### Calculated maximum shift of a host atom and outward shift of the neighbours for copper vacancies

The 7 copper vacancies in the table come with their maximum shift of a host atom and outward shift of the neighbours. These are LDA results from CP2K 2026.2.

```
crystal    crystal structure                                      defect  max. shift of a host atom (Å)  mean outward shift of neighbours (Å)
Cu2ZnSnS4              I-42m                Cu vacancy, cell of 31 atoms                           0.09                                -0.085
TiAl4Cu                I-4m2                Cu vacancy, cell of 23 atoms                           0.08                                -0.012
CuI              zinc blende                Cu vacancy, cell of 31 atoms                           0.07                                -0.074
CdCu3S4                 P3m1  Cu vacancy (site 2 of 3), cell of 31 atoms                           0.24                                 0.031
Cu3Sn               P6_3/mmc                Cu vacancy, cell of 23 atoms                           0.11                                -0.025
Mg3CuO4                Pm-3m                Cu vacancy, cell of 31 atoms                           0.19                                 0.187
NaCuAs              P6_3/mmc                Cu vacancy, cell of 23 atoms                           0.11                                 0.106
```

The Cu vacancy in Mg3CuO4 has the largest outward shift of the neighbours here (0.187 Å). The Cu vacancy in Cu2ZnSnS4 has the smallest (-0.085 Å). A larger maximum shift of a host atom mostly goes with a larger outward shift of the neighbours here. The Cu vacancy in Cu2ZnSnS4 and the Cu vacancy in TiAl4Cu go against this tendency. The Cu vacancy in Cu2ZnSnS4 has the larger maximum shift of a host atom (0.09 Å against 0.08 Å), but its outward shift of the neighbours is smaller (-0.085 Å against -0.012 Å).